### Crystals of space group C2, formation energy and electronic permittivity

Table of formation energy and electronic permittivity, calculated with PBEsol in the unnamed code, covering 7 crystals of space group C2.

\begin{tabular}{lrr}
\hline
crystal & formation energy (eV/atom) & electronic relative permittivity \\
\hline
Al4GaInAs2P4 & -0.44 & 9.66 \\
Al2Ga3InP6 & -0.42 & 9.93 \\
Li2Ga2SeS3 & -1.01 & 5.29 \\
MgZn3Se2S2 & -0.88 & 6.08 \\
Na3LiNb4O12 & -2.53 & 3.91 \\
Cu2B2SeS3 & -0.35 & 9.04 \\
NaLi3H8N4 & -0.51 & 2.69 \\
\hline
\end{tabular}

The highest formation energy in the table is that of Cu2B2SeS3 (-0.35 eV/atom), the lowest that of Na3LiNb4O12 (-2.53 eV/atom). In crystals whose formation energy is higher, the electronic permittivity is mostly higher. Compare NaLi3H8N4 with Li2Ga2SeS3: NaLi3H8N4 has the higher formation energy (-0.51 eV/atom against -1.01 eV/atom) but the lower electronic permittivity (2.69 against 5.29). Split by whether they contain lithium: 3 crystals do, with a mean formation energy of -1.35 eV/atom, and the rest average -0.52 eV/atom.